### Crystals that contain magnesium: calculated density, formation energy and elastic constant C12

Using SevenNet 0.13.0 at the SevenNet-l3i5 level, we calculated the density, formation energy and elastic constant C12 of 9 crystals that contain magnesium. The results are tabulated below.

| crystal | structure | density (g/cm³) | formation energy (eV/atom) | C12 (GPa) |
|---|---|---|---|---|
| MgZn3SnO6 | R3m | 5.3 | -1.6266 | 129 |
| Mg6Te4SeS | P3 | 3.4 | -1.0120 | 29 |
| Mg3In2O5F2 | I4/mmm | 4.3 | -1.9325 | 130 |
| MgSnP2 | P3m1 | 3.3 | -0.2799 | 36 |
| Mg2ZnCdSe4 | P4/mmm | 5.2 | -0.8087 | 48 |
| MgHf2ZnO6 | R3 | 7.6 | -2.8916 | 135 |
| MgSnO3 | R32 | 5.4 | -2.0625 | 108 |
| MgMn2Ni4Si | R-3m | 6.8 | -0.2936 | 104 |
| Mg2Ga3InO8 | R-3m | 5.2 | -2.0437 | 105 |

There is a broad tendency for a higher elastic constant C12 to go with a lower formation energy. For MgZn3SnO6 and Mg2Ga3InO8 the pattern is reversed: MgZn3SnO6 has the higher elastic constant C12 (129 GPa vs 105 GPa) but the higher formation energy (-1.6266 eV/atom vs -2.0437 eV/atom).